Volume per atom, Poisson's ratio and elastic constant C11 for a set of crystals of three elements

The table lists 15 crystals of three elements with their volume per atom, Poisson's ratio and elastic constant C11. All values were calculated with PET-OMat-S in UPET 0.3.1.

```
crystal	structure	volume per atom (Å³)	Poisson's ratio	C11 (GPa)
CoPdSi2	P4/mmm	12.461	0.431	206
Sr4GeBr4	P-43m	41.940	0.417	31
AlSb2P3	I-4m2	25.981	0.404	67
ZnIr3N	Pm-3m	13.590	0.379	351
TaNb4N5	I4/mmm	11.045	0.363	444
Mg3Cu3P4	P-43m	18.022	0.358	107
VZn2Au	P4/mmm	15.100	0.355	216
Ti3Mo2N5	R-3m	9.783	0.331	435
TiCuW	P4/nmm	14.790	0.304	266
Mn2ZnCd	P4/mmm	15.499	0.271	124
Zr6TiN7	R-3m	11.783	0.265	404
Mg3InC	Pm-3m	18.216	0.257	107
Si5Ge5C2	P3m1	18.356	0.242	126
Li18Ga5Si3	P3m1	15.788	0.236	61
Ti4CN3	P4/mmm	9.757	0.230	488
```

CoPdSi2 has the highest Poisson's ratio in the table, 0.431. Ti4CN3 has the lowest, 0.230. No clear pattern connects the Poisson's ratio with the elastic constant C11 in this table. Group the crystals that contain carbon. There are 3 of them, with a mean Poisson's ratio of 0.243. The others average 0.343.